The following table contains the calculated minimum direct gap and effective hole mass for 19 crystals that contain aluminium. All values were obtained with WC in FLEUR MaX-R8.1. The geometries used here were taken from earlier relaxations with PBEsol.

```
crystal,structure,minimum direct gap (eV),hole mass (mₑ)
AlGa4As5,I-4,0.6,0.09
AlGaInP3,Imm2,1.4,0.23
Sc2AlGaN4,Pmmm,0.7,0.29
Al2GaP2N,Imm2,0.8,0.31
Al4AsP3,I-42m,1.4,0.31
InAlN2,R3m,0.8,0.34
YScAlN3,Imm2,1.0,0.42
YAlN2,R-3m,2.0,0.45
Sc3Al2N5,R-3m,1.5,0.46
ZnAl2SnN4,Pm,0.8,0.49
GaAlN2,P-4m2,2.8,0.51
Sc4AlInN6,Cm,1.3,0.62
AlN,wurtzite,4.1,0.66
Al2GaN3,Immm,2.8,0.70
Al4C3,R-3m,2.0,0.74
AlH3,R-3c,2.6,1.00
ScAl3N4,P3m1,3.0,1.32
AlInO3,Imma,1.9,1.67
Sc2AlN3,Imm2,2.5,1.91
```

The effective hole mass ranged from 0.09 mₑ for AlGa4As5 to 1.91 mₑ for Sc2AlN3. In most cases, a larger effective hole mass was accompanied by a larger minimum direct gap. For AlInO3 and GaAlN2, the relation was reversed: AlInO3 had the larger effective hole mass (1.67 mₑ, compared with 0.51 mₑ), yet its minimum direct gap (1.9 eV) was smaller than that of GaAlN2 (2.8 eV). Averaged over the 3 crystals that contain phosphorus, the effective hole mass was 0.28 mₑ, whereas the average over the rest was 0.73 mₑ.